Surface energy and maximum atomic spin moment of films with (110) faces that contain cobalt

Here we compare 6 films with (110) faces that contain cobalt by their surface energy and maximum atomic spin moment. Every value comes from an r2SCAN calculation in the unnamed plane-wave code.

<table>
<tr><th>crystal</th><th>crystal structure</th><th>film</th><th>surface energy (J/m²)</th><th>max. spin moment of an atom (μB)</th></tr>
<tr><td>Al4GaCo5(110)</td><td>P4/mmm</td><td>4.0 Å</td><td>2.127</td><td>1.574</td></tr>
<tr><td>MnAlCo2(110)</td><td>Heusler</td><td>9.9 Å</td><td>2.356</td><td>3.497</td></tr>
<tr><td>Al5CoRu4(110)</td><td>P4/mmm</td><td>6.3 Å</td><td>2.367</td><td>1.394</td></tr>
<tr><td>FeCo(110)</td><td>CsCl type</td><td>8.0 Å</td><td>2.683</td><td>3.127</td></tr>
<tr><td>TaAlCo2(110)</td><td>Heusler</td><td>6.2 Å</td><td>2.762</td><td>1.073</td></tr>
<tr><td>Ta5CoMo4(110)</td><td>P4/mmm</td><td>6.8 Å</td><td>2.802</td><td>1.661</td></tr>
</table>

This set of crystals reveals no clear connection between the surface energy and the maximum atomic spin moment. The surface energy barely separates MnAlCo2(110) (2.356 J/m²) from Al5CoRu4(110) (2.367 J/m²). The maximum atomic spin moment does, with 3.497 μB against 1.394 μB.